### Calculated c-axis product of resistivity and mean free path, electron–phonon coupling constant and shear modulus of crystals that contain copper

This step of the workflow collects the c-axis product of resistivity and mean free path, electron–phonon coupling constant and shear modulus of 14 crystals that contain copper, each calculated with PBEsol using the unnamed code.

| crystal | c-axis product of resistivity and mean free path (×10⁻¹⁶ Ω m²) | electron–phonon coupling λ | shear modulus (GPa) |
|---|---|---|---|
| TaCo2Cu (P4/mmm) | 39.17 | 0.067 | 118.6 |
| Cu2RuMo (P4/mmm) | 27.23 | 0.591 | 77.3 |
| Al3CoCu (P3m1) | 24.20 | 0.134 | 87.7 |
| Al3CuPt (P3m1) | 19.39 | 0.216 | 74.9 |
| TiCu2Ag (I-4m2) | 19.01 | 0.387 | 43.8 |
| CoCuRhMo (I-4m2) | 17.56 | 0.468 | 93.2 |
| CuAg2Sn (I-4m2) | 15.45 | 0.333 | 24.2 |
| Nb3Cu2 (I4/mmm) | 13.95 | 0.478 | 62.7 |
| CuPdSn2 (P-3m1) | 12.64 | 0.365 | 34.9 |
| TaAlNiCu (P4mm) | 12.04 | 0.618 | 67.5 |
| Al2CuAg (P3m1) | 11.99 | 0.430 | 30.5 |
| CuAuGe2 (P-3m1) | 11.92 | 0.763 | 29.6 |
| CuAg (WC type) | 8.25 | 0.217 | 42.2 |
| Cu5Ag (P4/mmm) | 7.64 | 0.140 | 49.5 |

The highest shear modulus in the table belongs to TaCo2Cu (118.6 GPa), and the lowest to CuAg2Sn (24.2 GPa). The shear modulus mostly follows the c-axis product of resistivity and mean free path, so that a larger c-axis product of resistivity and mean free path tends to come with a higher shear modulus.

This does not hold for CuAg2Sn and Cu5Ag. Although CuAg2Sn has the larger c-axis product of resistivity and mean free path of the two (15.45 ×10⁻¹⁶ Ω m² against 7.64 ×10⁻¹⁶ Ω m²), its shear modulus is lower, at 24.2 GPa against 49.5 GPa. Among the crystals, 3 contain cobalt. Their mean shear modulus is 99.8 GPa, compared with 48.8 GPa for the remaining ones.